The entries in the table are the band gaps of 6 crystals of space group I4mm, computed with mBJ in VASP. These calculations start from structures relaxed with HSE06, not with the method used for the properties themselves. The mean atomic mass in the table is not a result of the calculations but follows directly from the chemical formula.

| crystal | band gap (eV) | mean atomic mass (u) |
|---|---|---|
| SnPb3O4 | 1.9 | 100.54 |
| BaPb3O4 | 2.8 | 102.87 |
| Ti2SnPbO6 | 1.7 | 51.76 |
| GePb3O4 | 1.9 | 94.78 |
| W3MoO12 | 1.3 | 52.47 |
| SrPb3O4 | 2.7 | 96.65 |

There is a general tendency in the table for the band gap to be larger when the mean atomic mass is higher. An exception is found in SnPb3O4 and SrPb3O4, where the crystal with the higher mean atomic mass, SnPb3O4 (100.54 u against 96.65 u), has the smaller band gap, 1.9 eV against 2.7 eV.